Results for crystals that contain arsenic: formation energy, mean nearest-neighbour distance and density

Calculations with PBEsol in VASP yield the formation energy, mean nearest-neighbour distance and density for 8 crystals that contain arsenic. These values make up the table. Unlike the other columns, the mean atomic mass requires no calculation beyond the formula.

```
crystal	structure	mean atomic mass (u)	formation energy (eV/atom)	mean nearest-neighbour distance (Å)	density (g/cm³)
Rb2CuAsCl6	P-3m1	52	-1.19	2.700	3.409
Ga2SbAs2P	I-4m2	74	0.01	2.473	4.938
GaIn6As7	R3m	92	-0.20	2.595	5.542
NiAsTe	Immm	87	-0.04	2.564	7.989
HfNi4As2	P4_2/mnm	80	-0.56	2.387	10.385
ZrTiNi8As4	Cmmm	65	-0.55	2.378	8.458
Pd3As2Se2	C2/m	90	-0.26	2.488	8.153
Nb3AsP2	Cm	69	-0.98	2.528	7.160
```

At 2.700 Å, the mean nearest-neighbour distance of Rb2CuAsCl6 is the largest in the table. At the other end stands ZrTiNi8As4, with 2.378 Å. As a rule, a larger mean nearest-neighbour distance goes with a lower density, though the rule need not hold for every pair. NiAsTe and Ga2SbAs2P form an exception. The mean nearest-neighbour distance of NiAsTe (2.564 Å) is larger than that of Ga2SbAs2P (2.473 Å). Even so, the density of NiAsTe (7.989 g/cm³) is higher than that of Ga2SbAs2P (4.938 g/cm³).